### The net spin moment per atom and density of states near the Fermi level of crystals of three elements

For 16 crystals of three elements, we calculated the net spin moment per atom and density of states near the Fermi level with AM05, using SIESTA, and gathered the results in the table. These calculations start from structures that had already been relaxed with another method, PBEsol.

| crystal | structure | net moment per atom (μB) | DOS within 0.2 eV of the Fermi level (states/eV per atom) |
|---|---|---|---|
| FeCo2Ni | I4/mmm | 1.6 | 1.00 |
| La2FeO4 | I4/mmm | 0.4 | 0.33 |
| Mn2PdPt | Pmmm | 2.2 | 0.47 |
| Fe3NiPt | P4mm | 1.8 | 0.87 |
| ZrMnGa2 | Cmmm | 0.6 | 0.62 |
| TiNbCo4 | F-43m | 0.0 | 1.51 |
| FeCo2Ni3 | P4mm | 1.3 | 1.10 |
| CaRuO3 | I4/mcm | 0.0 | 0.79 |
| NbCrO4 | I-4m2 | 0.5 | 0.14 |
| Co3Rh3W2 | Amm2 | 0.1 | 0.82 |
| NbMnSi2 | P2_1 | 0.2 | 0.70 |
| MnCoO3 | R-3 | 0.0 | 0.58 |
| MnFe3Ni4 | P2/m | 1.4 | 0.96 |
| Co3NiPt | P3m1 | 1.3 | 0.94 |
| NbMnO4 | I-4m2 | 0.6 | 0.22 |
| KFe2As2 | I4/mmm | 0.3 | 0.87 |

Among the 3 crystals that contain platinum, the mean net spin moment per atom is 1.8 μB. The remaining crystals average 0.5 μB. In this set, the net spin moment per atom does not follow the density of states near the Fermi level in any obvious way.